Change in volume per atom and maximum gap near the Fermi level for gallium-doped crystals

For 10 gallium-doped crystals, change in volume per atom and maximum gap near the Fermi level were calculated with rVV10, using the unnamed plane-wave code.

| crystal | crystal structure | defect | change in volume (%) | max. gap near the Fermi level (eV) |
|---|---|---|---|---|
| HgO | Pnma | Ga-doped, cell of 32 atoms | -2.4 | 0.7 |
| CdSn5S6 | Pm | Ga-doped, cell of 24 atoms | -2.3 | 0.3 |
| GeSnI2Br2 | P2/m | Ga-doped, cell of 24 atoms | -2.0 | 1.2 |
| HfS2 | CdI2 type | Ga-doped, cell of 27 atoms | -1.7 | 0.5 |
| Ge2Sb2Te5 | P-3m1 | Ga-doped, cell of 36 atoms | -0.5 | 0.3 |
| Bi2Se3 | R-3m | Ga-doped, cell of 35 atoms | -0.4 | 0.4 |
| SiS2 | P2_1/c | Ga-doped, cell of 36 atoms | 0.0 | 2.8 |
| MoS2 | P6_3/mmc | Ga-doped, cell of 24 atoms | 1.7 | 0.5 |
| MoSe2 | P6_3/mmc | Ga-doped, cell of 24 atoms | 2.1 | 0.4 |
| WMoSe4 | P-6m2 | Ga-doped, cell of 24 atoms | 2.3 | 0.4 |

In this table the change in volume per atom and the maximum gap near the Fermi level show no clear relation. Of all crystals here, Ga-doped WMoSe4 has the largest change in volume per atom and Ga-doped HgO the smallest. 3 crystals here contain molybdenum. Their change in volume per atom averages 2.0 %, against -1.3 % for the others.